# Computed formation energy, mean nearest-neighbour distance and density for crystals of space group Pmmm

Here we report calculated formation energy, mean nearest-neighbour distance and density for 11 crystals of space group Pmmm. All values come from PET-OMat-S calculations run in UPET.

| crystal | formation energy (eV/atom) | mean nearest-neighbour distance (Å) | density (g/cm³) |
|---|---|---|---|
| Zr3Hf | 0.044 | 3.155 | 8.15 |
| Pd5Pt | -0.019 | 2.785 | 13.13 |
| FeNi2Pt3 | -0.153 | 2.647 | 15.48 |
| YIn3N4 | -0.257 | 2.360 | 7.52 |
| MnCrB4 | -0.310 | 1.904 | 5.49 |
| HfCoSi2 | -0.369 | 2.706 | 8.64 |
| YGa3N4 | -0.369 | 2.167 | 6.56 |
| Ti3MoSi4 | -0.427 | 2.570 | 4.99 |
| Ti3NbSi4 | -0.487 | 2.599 | 4.81 |
| YAl3N4 | -1.137 | 2.086 | 4.58 |
| Sc3GaN4 | -1.451 | 2.214 | 4.84 |

Broadly, where the formation energy is higher, the density is higher too. The trend does not hold for Zr3Hf and FeNi2Pt3. Although the formation energy of Zr3Hf is higher (0.044 eV/atom versus -0.153 eV/atom), its density (8.15 g/cm³) is lower than that of FeNi2Pt3 (15.48 g/cm³). YIn3N4 and HfCoSi2 form a further exception. At -0.257 eV/atom, YIn3N4 has a higher formation energy than HfCoSi2, which reaches -0.369 eV/atom. Its density, however, is lower than that of HfCoSi2, with 7.52 g/cm³ against 8.64 g/cm³. Of the crystals listed, 4 contain nitrogen. Their formation energy averages -0.803 eV/atom, against -0.246 eV/atom for the remaining ones. Of all the entries, Zr3Hf reaches the highest formation energy (0.044 eV/atom), while Sc3GaN4 has the lowest formation energy (-1.451 eV/atom).